Table of formation energy and transverse speed of sound across crystals of four elements

Using MACE-MPA-0 in MACE, we computed the formation energy and transverse speed of sound of 12 crystals of four elements. The table summarizes what came out.

| crystal | formation energy (eV/atom) | transverse speed of sound (km/s) |
|---|---|---|
| TaNb5Co4Cu2 (I4/mmm) | -0.04 | 2.2 |
| Ba2NbAlO6 (Fm-3m) | -3.03 | 3.9 |
| Hf4CoIr3Sb4 (P-43m) | -0.83 | 2.4 |
| Al2Cu2SeS3 (C2) | -0.77 | 2.8 |
| LaY5Nb2O14 (C2/m) | -3.45 | 3.6 |
| Sc3AlGaN5 (R3m) | -1.40 | 5.1 |
| FeCo2Ni4Au (Pmm2) | 0.05 | 2.9 |
| CuAgSb2Se4 (Pmn2_1) | -0.21 | 1.5 |
| La2LuYO6 (Pm) | -3.62 | 2.1 |
| NaLiAg2O2 (C2/c) | -0.92 | 1.9 |
| Ba2ZnHgO4 (P2) | -1.84 | 1.7 |
| AlGaFe2Co4 (P4/nmm) | -0.29 | 3.5 |

The formation energy spans a range from -3.62 eV/atom for La2LuYO6 up to 0.05 eV/atom for FeCo2Ni4Au. Knowing the transverse speed of sound of a crystal in this set does not tell you much about its formation energy. Averaged over the 5 crystals that contain oxygen, the formation energy is -2.57 eV/atom, compared with -0.50 eV/atom for the remaining crystals.

Whether all of these crystals can be made is not something these calculations show, and a few exist only on paper.